The table lists the elastic constant C33, band gap, Young's modulus and lattice parameter a of 6 crystals of space group P4/mmm that contain bromine. All values were calculated with PBEsol in GPAW 26.7.0.

| crystal | C33 (GPa) | band gap (eV) | Young's modulus (GPa) | a (Å) |
|---|---|---|---|---|
| Cs3I2Br | 27.0 | 3.795 | 20.29 | 4.42 |
| Tl2IBr | 47.5 | 1.423 | 19.46 | 4.76 |
| Tl2BrF | 50.2 | 1.161 | 20.16 | 4.39 |
| CsSnBrCl2 | 55.9 | 0.241 | 26.89 | 5.51 |
| CsGeI2Br | 53.8 | 0.240 | 33.75 | 5.89 |
| BaNa2BrN | 71.0 | 0.000 | 51.79 | 4.78 |

In most cases, a larger band gap goes with a lower Young's modulus. There may be exceptions. Cs3I2Br and Tl2IBr go against this trend. The band gap of Cs3I2Br is larger (3.795 eV against 1.423 eV). But its Young's modulus is higher (20.29 GPa against 19.46 GPa). The Young's modulus is highest for BaNa2BrN, at 51.79 GPa. It is lowest for Tl2IBr, at 19.46 GPa.